Calculated band gap, electron affinity and ionisation energy of films that contain aluminium

For 11 films that contain aluminium, we worked out the band gap, electron affinity and ionisation energy. The method was PBE0@PBE, and the program was GPAW. The table shows the values. Before these calculations, the structures had been relaxed with a different method, PBE.

| crystal | crystal structure | film | band gap (eV) | electron affinity (eV) | ionisation energy (eV) |
|---|---|---|---|---|---|
| Al2SbAs(11-20) | R3m | 10.6 Å | 1.73 | 3.93 | 5.665 |
| Al2GaSb3(11-20) | P3m1 | 4.4 Å | 2.56 | 3.15 | 5.714 |
| Ga3AlAs4(11-20) | P3m1 | 8.1 Å | 2.68 | 3.30 | 5.977 |
| AlGa4P5(100) | Imm2 | 7.8 Å | 2.69 | 3.55 | 6.242 |
| AlGa2P3(100) | Cmc2_1 | 17.5 Å | 2.96 | 3.25 | 6.211 |
| AlP(10-10) | wurtzite | 6.7 Å | 3.28 | 3.32 | 6.598 |
| Al2GaAsP2(11-20) | P3m1 | 3.9 Å | 3.47 | 3.08 | 6.555 |
| AlH3(11-20) | R-3c | 11.2 Å | 3.48 | 4.18 | 7.658 |
| AlNO4(100) | I-4 | 9.2 Å | 5.58 | 3.60 | 9.177 |
| TaAlO4(010) | Pbcn | 11.4 Å | 6.00 | 2.66 | 8.656 |
| AlPO4(100) | I-4 | 10.2 Å | 6.42 | 3.74 | 10.152 |

Of all the crystals, AlPO4(100) has the largest band gap (6.42 eV). Al2SbAs(11-20) has the smallest band gap (1.73 eV). There is a trend in the table. Crystals with a larger band gap tend to have a higher ionisation energy. AlGa2P3(100) and AlGa4P5(100) go against this trend. The band gap of AlGa2P3(100) is larger (2.96 eV against 2.69 eV). But its ionisation energy is lower (6.211 eV against 6.242 eV). We split the table into two groups. The 3 crystals that contain oxygen have a mean band gap of 6.00 eV. The others average 2.86 eV.